# Calculated ionisation energy and band gap of films that contain magnesium

I calculated the ionisation energy and band gap of 6 films that contain magnesium with AM05, using SIESTA 5.4.2, and collect the results in the table below. The structures used here had been relaxed with PBE in advance.

```
crystal,crystal structure,film,ionisation energy (eV),band gap (eV)
Mg5TeSe3S(100),Imm2,6.4 Å,5.125,2.098
MgZnO2(100),C2/m,6.4 Å,4.958,2.280
MgCdSe2(11-20),P3m1,6.5 Å,5.986,2.374
MgO(110),zinc blende,9.8 Å,5.229,2.883
Mg4CdSe5(11-20),R3m,4.3 Å,6.176,3.048
CsMgCl3(11-20),P6_3/mmc,7.4 Å,6.572,5.373
```

The calculated ionisation energy is lowest for MgZnO2(100), with 4.958 eV, and highest for CsMgCl3(11-20), with 6.572 eV. The ionisation energy and the band gap broadly go together in this table. A higher ionisation energy usually comes with a larger band gap. This does not hold for Mg5TeSe3S(100) and MgZnO2(100). Although Mg5TeSe3S(100) has the higher ionisation energy (5.125 eV against 4.958 eV), its band gap (2.098 eV) is smaller than that of MgZnO2(100) (2.280 eV).